Calculated values of volume per atom, longitudinal speed of sound and formation energy for 8 crystals that contain strontium follow. Method: SevenNet-l3i5. Program: SevenNet 0.13.0.

| crystal | volume per atom (Å³) | longitudinal speed of sound (km/s) | formation energy (eV/atom) |
|---|---|---|---|
| BaSrHf2O6 (Fm-3m) | 14.5 | 6.132 | -3.37 |
| Sr3ZrRuO7 (I4mm) | 14.6 | 6.405 | -2.51 |
| Sr2CaMgC4O12 (Pm) | 12.2 | 5.524 | -2.20 |
| Ba3SrCl4F4 (I4mm) | 23.4 | 3.751 | -3.30 |
| Sr2HfPbO6 (Fm-3m) | 14.9 | 5.494 | -2.50 |
| Sr2NiCuP2 (P-6m2) | 20.5 | 4.886 | -0.84 |
| Sr3LiNbO6 (R-3c) | 14.6 | 5.630 | -2.72 |
| Sr4TiRuO8 (Cmmm) | 14.0 | 6.234 | -2.57 |

- In most cases, the volume per atom is smaller where the longitudinal speed of sound is higher.
- Compare Sr3ZrRuO7 and Sr2CaMgC4O12: longitudinal speed of sound 6.405 km/s against 5.524 km/s, volume per atom 14.6 Å³ against 12.2 Å³. Despite the higher longitudinal speed of sound, Sr3ZrRuO7 has the larger volume per atom.
- Ba3SrCl4F4 sits at the bottom in longitudinal speed of sound with 3.751 km/s. Sr3ZrRuO7 sits at the top with 6.405 km/s.